Crystals that contain sulfur: calculated maximum zone-centre phonon frequency without LO shift, minimum optical phonon frequency and density

We calculated the maximum zone-centre phonon frequency without LO shift, minimum optical phonon frequency and density of 12 crystals that contain sulfur with LDA in SIESTA 5.4.2, and the table collects the results.

| crystal | structure | max. phonon at Γ, no LO shift (cm⁻¹) | min. optical phonon at Γ (cm⁻¹) | density (g/cm³) |
|---|---|---|---|---|
| LiAlS2 | P3m1 | 567.29 | 78 | 2.1 |
| In2CS | P3m1 | 546.07 | 66 | 5.6 |
| SnSO | P2_13 | 529.32 | 104 | 5.9 |
| CrMoS4 | P-6m2 | 506.62 | 43 | 4.8 |
| NbMoS4 | P-6m2 | 449.54 | 37 | 5.0 |
| Re2SeS3 | P3m1 | 373.68 | 32 | 8.9 |
| CdCu3S4 | P3m1 | 355.36 | 34 | 5.0 |
| Na3AsS3 | R3c | 346.19 | 81 | 2.8 |
| ZrHfSe2S2 | Pm | 313.18 | 67 | 6.2 |
| PtSnSe2S2 | P2/m | 310.09 | 96 | 7.0 |
| Cd4TeSe2S | P3m1 | 286.83 | 21 | 5.7 |
| Ca2SeS | P-6m2 | 245.60 | 101 | 2.8 |

Knowing the density of a crystal in this table says little about its minimum optical phonon frequency. The density hardly separates In2CS from Cd4TeSe2S (5.6 g/cm³ and 5.7 g/cm³), while the minimum optical phonon frequency does: 66 cm⁻¹ for In2CS, 21 cm⁻¹ for Cd4TeSe2S.

Averaged over the 5 crystals that contain selenium, the density is 6.1 g/cm³. For the remaining crystals the mean is 4.5 g/cm³. The density ranges from 2.1 g/cm³ for LiAlS2 to 8.9 g/cm³ for Re2SeS3.